The table below collects the density of states near the Fermi level, surface energy and mean nearest-neighbour distance of 15 films with (100) faces, all of which were calculated with PBEsol in the unnamed plane-wave code.

```
crystal	crystal structure	film	DOS within 0.2 eV of the Fermi level (states/eV per atom)	surface energy (J/m²)	mean nearest-neighbour distance (Å)
LaInO(100)	P4/nmm	10.1 Å	0.25	0.645	2.500
CaCu2O3(100)	Pmmn	6.1 Å	0.75	0.817	1.901
BaMgAgGe2(100)	I-4m2	6.8 Å	0.49	0.964	2.738
Hf4N3(100)	I4/mmm	9.0 Å	0.60	1.794	2.184
ThRh2Si2(100)	I4/mmm	4.1 Å	0.89	2.049	2.443
TaAl3(100)	I4/mmm	15.3 Å	0.33	2.147	2.695
W2MoSi4Ge2(100)	Fmm2	4.6 Å	0.62	2.158	2.544
Al5Cu3Ru2(100)	C2/m	18.2 Å	0.43	2.299	2.484
FeNi(100)	C2	4.0 Å	1.00	2.362	2.391
YRu2Si2(100)	I4/mmm	8.3 Å	0.71	2.467	2.487
Ni5Pd(100)	C2/m	3.8 Å	1.77	2.504	2.358
TiW(100)	Cmmm	9.4 Å	1.39	2.917	2.648
MnP(100)	Pnma	7.7 Å	0.86	2.928	2.256
Rh2Ru5(100)	C2/m	4.4 Å	1.52	3.034	2.499
V8Au(100)	I4/mmm	4.4 Å	1.34	3.131	2.431
```

Of all the crystals listed, V8Au(100) shows the highest surface energy (3.131 J/m²), while the lowest surface energy belongs to LaInO(100) (0.645 J/m²). As a rough tendency, rather than a strict rule, the density of states near the Fermi level is higher for those crystals whose surface energy is higher. An exception can be seen in Al5Cu3Ru2(100) compared with CaCu2O3(100), since Al5Cu3Ru2(100) has a higher surface energy (2.299 J/m² as opposed to 0.817 J/m²) but a lower density of states near the Fermi level (0.43 states/eV per atom as opposed to 0.75 states/eV per atom).